The following table holds calculated maximum atomic spin moment and density of states near the Fermi level for 11 crystals that contain chromium. The calculations used LDA and were run in SIESTA. The crystal structures had been relaxed beforehand with r2SCAN.

| crystal | structure | max. spin moment of an atom (μB) | DOS within 0.2 eV of the Fermi level (states/eV per atom) |
|---|---|---|---|
| NbCrO4 | I-4m2 | 2.686 | 0.13 |
| Sr2TiCrO6 | Fm-3m | 1.764 | 0.35 |
| Sr2CrGeO6 | Fm-3m | 1.879 | 0.37 |
| Sr2HfCrO6 | Fm-3m | 1.831 | 0.39 |
| Sr2CrSnO6 | Fm-3m | 1.858 | 0.43 |
| Zr4CrN5 | I4/m | 2.665 | 0.43 |
| Hf4CrN5 | I4/m | 2.447 | 0.44 |
| Sr2CrPbO6 | Fm-3m | 1.799 | 0.53 |
| Ti4CrN5 | I4/m | 1.954 | 0.53 |
| V4CrN5 | I4/m | 2.170 | 0.78 |
| CrRh3 | Cu3Au type | 1.808 | 0.98 |

No tendency connects the density of states near the Fermi level with the maximum atomic spin moment among these crystals.

Some of these crystals exist only on paper, and calculations of this kind do not reveal which of them can be made.